In the table that follows, 12 crystals of space group Cm are listed together with their minimum direct gaps. These values were not measured but calculated, with SCAN in VASP. The crystal structures had been relaxed beforehand with PBE. No calculation was needed for the mean atomic mass, which was obtained from the formula of each crystal.

```json
[
  {"crystal": "Zn2Cd3TeSe4", "minimum direct gap (eV)": 0.9, "mean atomic mass (u)": 91.1},
  {"crystal": "AlGaIn2N4", "minimum direct gap (eV)": 0.9, "mean atomic mass (u)": 47.8},
  {"crystal": "Al2GaIn3N6", "minimum direct gap (eV)": 1.1, "mean atomic mass (u)": 46.0},
  {"crystal": "Si2Ge", "minimum direct gap (eV)": 1.2, "mean atomic mass (u)": 42.9},
  {"crystal": "Y2Sc3InN6", "minimum direct gap (eV)": 1.3, "mean atomic mass (u)": 42.6},
  {"crystal": "BaSrTi2O6", "minimum direct gap (eV)": 3.0, "mean atomic mass (u)": 41.7},
  {"crystal": "Al2GaInN4", "minimum direct gap (eV)": 2.0, "mean atomic mass (u)": 36.8},
  {"crystal": "Y2SiGeO7", "minimum direct gap (eV)": 4.9, "mean atomic mass (u)": 35.5},
  {"crystal": "SiGe2C3", "minimum direct gap (eV)": 1.8, "mean atomic mass (u)": 34.9},
  {"crystal": "AlGa2N3", "minimum direct gap (eV)": 2.8, "mean atomic mass (u)": 34.7},
  {"crystal": "MgZn2O3", "minimum direct gap (eV)": 1.8, "mean atomic mass (u)": 33.8},
  {"crystal": "Ti4SN4O", "minimum direct gap (eV)": 2.3, "mean atomic mass (u)": 29.6}
]
```

A similar mean atomic mass did not mean a similar minimum direct gap. The crystals Y2SiGeO7 and SiGe2C3 had a mean atomic mass of 35.5 u and 34.9 u, but a minimum direct gap of 4.9 eV and 1.8 eV. The mean atomic mass and the minimum direct gap largely ran against each other: a higher mean atomic mass usually came with a smaller minimum direct gap. One exception was BaSrTi2O6: its mean atomic mass was higher than that of MgZn2O3 (41.7 u against 33.8 u), yet its minimum direct gap, 3.0 eV, was larger than the 1.8 eV of MgZn2O3. Crystals that contain oxygen, of which there were 4, had a mean minimum direct gap of 3.0 eV, compared with 1.5 eV for all others.